## Computed refractive index and minimum direct gap for crystals that contain fluorine

We report here the refractive index and minimum direct gap of 8 crystals that contain fluorine, as calculated at the PBEsol level in VASP. The geometries were taken from earlier relaxations performed with PBE. Mean atomic masses were computed from the chemical formulae and do not depend on the calculations.

| crystal | structure | mean atomic mass (u) | long-wavelength refractive index | minimum direct gap (eV) |
|---|---|---|---|---|
| BeF2 | P3_121 | 16 | 1.34 | 8.3 |
| K2SiF6 | Fm-3m | 24 | 1.36 | 7.1 |
| SrCa2F6 | I4/mmm | 31 | 1.51 | 6.9 |
| MgF2 | rutile | 21 | 1.41 | 6.6 |
| BaSr3F8 | Pm-3m | 46 | 1.51 | 6.5 |
| Sr3CdF8 | Pm-3m | 44 | 1.55 | 4.7 |
| CsCdF3 | cubic perovskite | 60 | 1.63 | 4.0 |
| CdF2 | rutile | 50 | 1.61 | 2.7 |

Of the crystals considered, CsCdF3 has the highest refractive index, at 1.63, whereas BeF2, at 1.34, has the lowest. In general, the refractive index tends to be lower where the minimum direct gap is larger. SrCa2F6 and MgF2 depart from this pattern: with 6.9 eV against 6.6 eV, SrCa2F6 has the larger minimum direct gap, yet its refractive index of 1.51 is higher than the 1.41 found for MgF2.